**Computed interlayer binding energy, layer spacing and band gap of sheets that contain iodine**

This table collects calculated interlayer binding energy, layer spacing and band gap for 10 sheets that contain iodine. The method throughout is PBE+D3(BJ), and the program is VASP 6.6.1.

```
crystal                           form  binding energy of the two layers (J/m²)  layer spacing (Å)  band gap (eV)
Ce2TeI2            parallel, I over Te                                   0.2670              10.92            0.0
Al2GePbI2          parallel, I over Al                                   0.2750              12.02            0.0
CuI                 parallel, I over I                                   0.2200               7.71            1.9
NiICl           turned 180°, Cl over I                                   0.2037               6.60            0.0
NbIN             turned 180°, I over N                                   0.4885              11.75            0.0
Hf2IBrN2           parallel, I over Hf                                   0.3289              10.08            0.6
Zn2PI            turned 180°, I over I                                   0.3139               7.04            0.7
CdI2                parallel, I over I                                   0.1363               7.61            2.3
PbI2       parallel, I over a deeper I                                   0.1916               7.01            2.4
MgI2                parallel, I over I                                   0.1397               7.52            3.5
```

The interlayer binding energy ranges from 0.1363 J/m² for CdI2 to 0.4885 J/m² for NbIN. As a rule, crystals with a larger band gap have a lower interlayer binding energy, though the tendency is not strict. Compare Zn2PI with NiICl: the band gap of Zn2PI is larger (0.7 eV against 0.0 eV), while its interlayer binding energy is higher (0.3139 J/m² against 0.2037 J/m²). This runs against the tendency. The same departure from the tendency also appears for Hf2IBrN2 and Ce2TeI2: the band gap of Hf2IBrN2 is larger (0.6 eV versus 0.0 eV), but its interlayer binding energy is higher, at 0.3289 J/m² compared with 0.2670 J/m².